**Calculated values for films with (001) faces, ionisation energy and band gap**

Using optB88-vdW in CP2K, we computed the ionisation energy and band gap of 7 films with (001) faces. The table summarizes what came out. Keep in mind that the geometries come from an earlier relaxation with PBE.

```
crystal       crystal structure                   film  ionisation energy (eV)  band gap (eV)
ScN(001)              rock salt                  9.0 Å                     3.8            0.1
PtBiTe(001)               P2_13                  6.8 Å                     4.5            0.2
Si(001)                 diamond       17.8 Å, H-capped                     5.1            1.2
TiWO4(001)               P2_1/c                  9.9 Å                     5.3            0.2
GeO2(001)                     –  9 Å, O at the surface                     7.3            0.5
SiGeO4(001)                P2_1                 21.4 Å                     8.3            2.5
TiGe2O6(001)                 C2                 17.6 Å                     8.4            3.9
```

Sorting by band gap and by ionisation energy gives broadly similar orders, since crystals with a larger band gap tend to have a higher ionisation energy. When Si(001) and TiWO4(001) are compared, the tendency is reversed: Si(001) has the larger band gap, 1.2 eV against 0.2 eV, yet its ionisation energy is lower, 5.1 eV against 5.3 eV. The band gap spans a range from 0.1 eV for ScN(001) up to 3.9 eV for TiGe2O6(001).